**Point defects in crystals that contain titanium: distance to the site's neighbours, change in volume per atom and density of states near the Fermi level**

Listed below are 6 point defects in crystals that contain titanium with their distance to the site's neighbours, change in volume per atom and density of states near the Fermi level, as obtained from PBEsol calculations in VASP 6.6.1.

| crystal | crystal structure | defect | mean distance to neighbours (Å) | change in volume (%) | DOS within 0.4 eV of the Fermi level (states/eV per atom) |
|---|---|---|---|---|---|
| TiN | I4/mmm | S-doped, −0.75% biaxial strain in the (001) plane, cell of 32 atoms | 2.2802 | 1.726 | 0.395 |
| HfTi3Si4 | Pm | 8.33% Nb | 2.6416 | 0.204 | 0.380 |
| TiPt3 | Cmmm | 25% Zr, −0.5% biaxial strain in the (110) plane | 2.7897 | 1.264 | 0.469 |
| TiTaAl6 | P4/mmm | W-doped, cell of 32 atoms | 2.7992 | −0.836 | 0.291 |
| Ti2Pd3Si2 | R3m | 12.5% Ge | 2.8280 | 0.316 | 0.476 |
| Ti | fcc | Mn-doped, cell of 27 atoms | 2.8413 | −1.128 | 1.627 |

The distance to the site's neighbours and the change in volume per atom largely run in opposite directions: the larger the change in volume per atom, the smaller the distance to the site's neighbours in most cases. One deviation is found for TiPt3 with 25% Zr and HfTi3Si4 with 8.33% Nb. The change in volume per atom is 1.264 % for TiPt3 with 25% Zr and 0.204 % for HfTi3Si4 with 8.33% Nb, while the distance to the site's neighbours is 2.7897 Å and 2.6416 Å, so the distance to the site's neighbours of TiPt3 with 25% Zr is larger despite its larger change in volume per atom. At the upper end of the range of change in volume per atom lies S-doped TiN with 1.726 %. At the lower end lies Mn-doped Ti with −1.128 %.